### Shear modulus and elastic constant C33 across a set of crystals that contain fluorine

For 10 crystals that contain fluorine, we calculated the shear modulus and elastic constant C33 with SevenNet-0 in SevenNet, and the results are listed in the table.

| crystal | structure | shear modulus (GPa) | C33 (GPa) |
|---|---|---|---|
| AgHF2 | R-3m | 3.5 | 59.91 |
| BaPbI2F2 | R-3m | 7.1 | 25.68 |
| BaPbBr2F2 | R-3m | 7.3 | 35.45 |
| RbTlSnF6 | P3m1 | 8.0 | 29.02 |
| Sr2SbF | P4/mmm | 16.3 | 60.74 |
| LaH2F | P6/mmm | 22.2 | 243.19 |
| NaScF4 | R-3m | 28.0 | 80.69 |
| YHF2 | P4/mmm | 28.3 | 184.47 |
| NaYF4 | R-3m | 28.5 | 60.11 |
| Sr2Ti2P2OF2 | I4/mmm | 39.6 | 90.18 |

The elastic constant C33 runs from 25.68 GPa for BaPbI2F2 up to 243.19 GPa for LaH2F. You will see that elastic constant C33 and shear modulus tend to rise together: where the elastic constant C33 is higher, the shear modulus is mostly higher as well.

The tendency does not hold everywhere. Take LaH2F and NaYF4: LaH2F has the higher elastic constant C33, 243.19 GPa against 60.11 GPa, but its shear modulus of 22.2 GPa is lower than the 28.5 GPa of NaYF4. With 59.91 GPa and 60.11 GPa, AgHF2 and NaYF4 are almost equal in elastic constant C33, yet the shear modulus is 3.5 GPa for AgHF2 and 28.5 GPa for NaYF4.